# Volume per atom and density for a set of crystals of space group Pnma that contain silicon

Listed: volume per atom and density of 11 crystals of space group Pnma that contain silicon, computed with PBE in VASP 6.6.1.

| crystal | volume per atom (Å³) | density (g/cm³) |
|---|---|---|
| GaSi | 17.8 | 4.55 |
| HfSi | 17.1 | 10.00 |
| TiSi | 14.9 | 4.23 |
| Si2N | 14.0 | 2.78 |
| RhSi | 13.9 | 7.82 |
| NiSi | 12.2 | 5.89 |
| SiC | 12.0 | 2.78 |
| SiO | 11.9 | 3.07 |
| Ni2Si | 11.0 | 7.31 |
| Co2Si | 10.6 | 7.62 |
| SiCN | 8.1 | 3.68 |

With almost equal volume per atom, 12.2 Å³ for NiSi and 12.0 Å³ for SiC, the two still differ clearly in density (5.89 g/cm³ and 2.78 g/cm³). The volume per atom and the density vary independently of each other in this set, as far as can be seen. The density follows from the mean atomic mass over the volume per atom, multiplied by 1.6605 to obtain g/cm³ when u and Å³ are used.

With PBE, volumes usually come out slightly too large, which makes densities slightly too low.